Table of minimum direct gaps for crystals of space group P4/mmm that contain oxygen

Below are 9 crystals of space group P4/mmm that contain oxygen with their minimum direct gaps. The values come from calculations with HSEsol, run in the unnamed code. The structures were not relaxed with the method used here. They were relaxed with r2SCAN first. The mean atomic mass comes from the chemical formula, not from the calculations.

```
crystal    mean atomic mass (u)  minimum direct gap (eV)
Zr3SiO8                      36                    1.996
Ba2HfPbO6                    76                    2.028
Zr3TiO8                      37                    3.036
BaHfAl2O6                    47                    3.969
HfAl2PbO6                    54                    4.003
SrHfAl2O6                    42                    4.237
CaHfAl2O6                    37                    4.387
MgHfAl2O6                    35                    4.564
Zr3HfO8                      48                    4.944
```

The minimum direct gap does not follow the mean atomic mass in any clear way. Of these crystals, 5 contain aluminium. Their mean minimum direct gap is 4.232 eV, against 3.001 eV for the others. Along MgHfAl2O6 4.564 eV, CaHfAl2O6 4.387 eV, SrHfAl2O6 4.237 eV, BaHfAl2O6 3.969 eV, one element is replaced by the next one down its group. The minimum direct gap goes down each time. At 4.944 eV, the minimum direct gap of Zr3HfO8 is the largest here. The minimum direct gap of Zr3SiO8, 1.996 eV, is the smallest.